### Computed electron affinity, band gap and ionisation energy in a set of films with (010) faces that contain sulfur

For 7 films with (010) faces that contain sulfur, the electron affinity, band gap and ionisation energy were calculated with PBEsol, using VASP 6.6.1. The results are given in the following table.

```
crystal,crystal structure,film,electron affinity (eV),band gap (eV),ionisation energy (eV)
MgZn3SeS3(010),Cm,3.9 Å,3.20,3.12,6.3
CdBiS2Br(010),C2/m,4.0 Å,3.99,2.32,6.3
CuAgS(010),Pnma,5.9 Å,3.97,1.40,5.4
Li2ScBiS4(010),C2/m,9.4 Å,3.91,1.21,5.1
InBiS3(010),P2_1/m,5.8 Å,4.26,1.17,5.4
Li2LuBiS4(010),C2/m,9.6 Å,3.85,1.15,5.0
Sb4Te3S3(010),Cm,8.2 Å,4.10,0.89,5.0
```

A larger band gap mostly goes together with a higher ionisation energy in this table. An exception is found in Li2ScBiS4(010) and InBiS3(010): the band gap of Li2ScBiS4(010) is larger (1.21 eV against 1.17 eV), but its ionisation energy of 5.1 eV is lower than the 5.4 eV of InBiS3(010). The band gap ranges from 0.89 eV for Sb4Te3S3(010) to 3.12 eV for MgZn3SeS3(010).